The table lists the lattice parameter b and density of 7 crystals of space group C222_1 that contain oxygen, calculated with PET-OMat-S in UPET 0.3.1.

```
crystal  b (Å)  density (g/cm³)
SiO2      8.89             2.13
SiGeO4    7.18             2.97
CO2       7.22             2.99
SnSiO4    7.44             3.36
GeO2      9.13             3.42
SnO2     10.01             3.58
BaTiO3   10.01             5.61
```

The 3 crystals that contain silicon have a mean lattice parameter b of 7.84 Å, the others one of 9.09 Å. Across the table, a larger lattice parameter b and a higher density generally occur together. Compared with CO2, SiO2 has a larger lattice parameter b (8.89 Å versus 7.22 Å) and yet a lower density (2.13 g/cm³ versus 2.99 g/cm³).